Table of change in volume per atom and maximum gap near the Fermi level for point defects in crystals that contain zinc

The table lists the change in volume per atom and maximum gap near the Fermi level of 9 point defects in crystals that contain zinc, calculated with PBEsol in the unnamed plane-wave code.

```json
[
  {"crystal": "Zn5TeSe4", "crystal structure": "I-4m2", "defect": "20% Sb", "change in volume (%)": 8.1, "max. gap near the Fermi level (eV)": 0.21},
  {"crystal": "Cu2ZnSnSe4", "crystal structure": "I-42m", "defect": "Mg-doped, cell of 32 atoms", "change in volume (%)": 2.4, "max. gap near the Fermi level (eV)": 0.23},
  {"crystal": "ZnO", "crystal structure": "wurtzite", "defect": "6.25% N", "change in volume (%)": -0.1, "max. gap near the Fermi level (eV)": 0.57},
  {"crystal": "ZnGaNO", "crystal structure": "Pca2_1", "defect": "Ge-doped, cell of 32 atoms", "change in volume (%)": 0.9, "max. gap near the Fermi level (eV)": 1.18},
  {"crystal": "MgZnO2", "crystal structure": "C2/m", "defect": "In-doped, cell of 24 atoms", "change in volume (%)": 5.1, "max. gap near the Fermi level (eV)": 1.48},
  {"crystal": "ZnGa2O4", "crystal structure": "spinel", "defect": "Bi-doped, cell of 28 atoms", "change in volume (%)": 6.7, "max. gap near the Fermi level (eV)": 1.54},
  {"crystal": "MgZnSi2O6", "crystal structure": "R3", "defect": "25% V", "change in volume (%)": 3.0, "max. gap near the Fermi level (eV)": 2.12},
  {"crystal": "ScZnAlO4", "crystal structure": "R3m", "defect": "Si-doped, cell of 28 atoms", "change in volume (%)": 0.4, "max. gap near the Fermi level (eV)": 2.96},
  {"crystal": "MgZnGe2O6", "crystal structure": "R3", "defect": "H-doped, cell of 40 atoms", "change in volume (%)": 1.5, "max. gap near the Fermi level (eV)": 3.11}
]
```

Change in volume per atom and maximum gap near the Fermi level show no consistent trend with respect to each other here. Of the entries, 3 contain magnesium. Their mean maximum gap near the Fermi level is 2.24 eV, compared with 1.11 eV for the remainder.